Results for crystals with the wurtzite structure: minimum direct gaps

This section reports minimum direct gaps of 8 crystals with the wurtzite structure, computed with PBE0 in VASP. Geometry relaxation had been carried out with r2SCAN and was not repeated here. Unlike the other columns, the mean atomic mass is obtained from the formula and not computed.

| crystal | mean atomic mass (u) | minimum direct gap (eV) |
|---|---|---|
| CdTe | 120 | 2.15 |
| HgS | 116 | 1.08 |
| CdS | 72 | 2.87 |
| InN | 64 | 1.27 |
| MgSe | 52 | 4.28 |
| ZnS | 49 | 4.14 |
| AlN | 20 | 6.34 |
| SiC | 20 | 5.82 |

There is a tendency for the minimum direct gap to be smaller in crystals whose mean atomic mass is higher, with some exceptions. A counterexample is CdTe against HgS: its mean atomic mass is higher (120 u against 116 u), but its minimum direct gap of 2.15 eV is larger than the 1.08 eV of HgS.

Going down the group with the other elements unchanged (ZnS 4.14 eV, CdS 2.87 eV, HgS 1.08 eV), the minimum direct gap decreases at each step. The minimum direct gap ranges from 1.08 eV for HgS to 6.34 eV for AlN.